# Computed density, volume per atom and formation energy for crystals that contain aluminium

For 12 crystals that contain aluminium, the table gives the density, volume per atom and formation energy. The calculations used rev-vdW-DF2 as implemented in VASP 6.6.1. Mean atomic masses are taken from the formulas, not from the calculations.

| crystal | structure | mean atomic mass (u) | density (g/cm³) | volume per atom (Å³) | formation energy (eV/atom) |
|---|---|---|---|---|---|
| AlGeTe3 | P-31m | 96.48 | 5.351 | 29.9 | -0.23 |
| Y2AlAuTe5 | P3m1 | 115.53 | 6.462 | 29.7 | -0.77 |
| AlCuSb4Te8 | C2/m | 114.17 | 6.407 | 29.6 | -0.13 |
| AlSb2PTe5 | P-3m1 | 104.39 | 6.026 | 28.8 | -0.04 |
| AlSbTe2Se | R3m | 96.58 | 5.751 | 27.9 | -0.34 |
| AlPt3Pb2I2 | Imm2 | 160.05 | 10.086 | 26.4 | -0.23 |
| AlInPBr | P4mm | 63.17 | 4.049 | 25.9 | -0.27 |
| Al3In3Sb2N4 | P3m1 | 60.41 | 5.769 | 17.4 | -0.59 |
| Al2CdSnO6 | P-3m1 | 38.11 | 5.378 | 11.8 | -2.20 |
| Al3GaB2N6 | Cm | 21.36 | 3.174 | 11.2 | -0.92 |
| AlB2PN2 | P3m1 | 17.93 | 3.228 | 9.2 | -0.72 |
| Al3B5N8 | C2 | 15.44 | 2.927 | 8.8 | -1.17 |

- The mean atomic mass and the density tend to rise together.
- Compare AlGeTe3 and Al3In3Sb2N4. The mean atomic mass is 96.48 u for AlGeTe3 and 60.41 u for Al3In3Sb2N4. The density of AlGeTe3, 5.351 g/cm³, is nevertheless lower than that of Al3In3Sb2N4, 5.769 g/cm³.
- The lower density of AlGeTe3 relative to Al3In3Sb2N4 comes from the room its atoms take up. Its volume per atom is 29.9 Å³, compared with 17.4 Å³ for Al3In3Sb2N4. This outweighs the higher mean atomic mass of AlGeTe3.
- The 3 crystals that contain boron have a mean density of 3.110 g/cm³. The others have a mean of 6.142 g/cm³.
- AlPt3Pb2I2 has the highest density, at 10.086 g/cm³, and Al3B5N8 the lowest, at 2.927 g/cm³.